## On the band gaps of crystals of space group Fm-3m

The following table gives the calculated band gaps of 12 crystals of space group Fm-3m. The calculations were carried out with HSE06 in the unnamed plane-wave code. All calculations were performed on structures that had been relaxed with PBEsol beforehand. It should be borne in mind that the mean atomic mass is determined by the chemical formula alone and was not calculated.

```
crystal,mean atomic mass (u),band gap (eV)
Sr2ZrTiO6,41.0,4.01
Pr2TiCdO6,53.8,0.00
AlFe3,48.6,0.00
K2TaVO6,40.6,1.86
ZrTaF6,48.3,0.00
Ca2ZrTiO6,31.5,4.06
K2TaNbO6,44.8,3.17
WSeO6,44.9,2.20
Mg2ZrTiO6,28.4,2.52
Cs2InAuBr6,105.7,0.00
Ba2RuSnO6,59.0,0.00
Ba2ZrTiO6,51.0,3.92
```

When one element is exchanged for its heavier homologue down the group, as in Mg2ZrTiO6 2.52 eV, Ca2ZrTiO6 4.06 eV, Sr2ZrTiO6 4.01 eV, Ba2ZrTiO6 3.92 eV, the band gap does not change in a single direction. As a rule, though not without exceptions, the crystals with the higher mean atomic masses are those with the smaller band gaps. The tendency does not hold for Ba2ZrTiO6 and K2TaVO6. Here Ba2ZrTiO6 has the higher mean atomic mass (51.0 u, against 40.6 u for K2TaVO6), but its band gap, 3.92 eV, is larger than the 1.86 eV found for K2TaVO6. For Sr2ZrTiO6 and K2TaVO6 the mean atomic mass is practically the same, 41.0 u against 40.6 u. The band gap, however, is 4.01 eV in the one case and 1.86 eV in the other.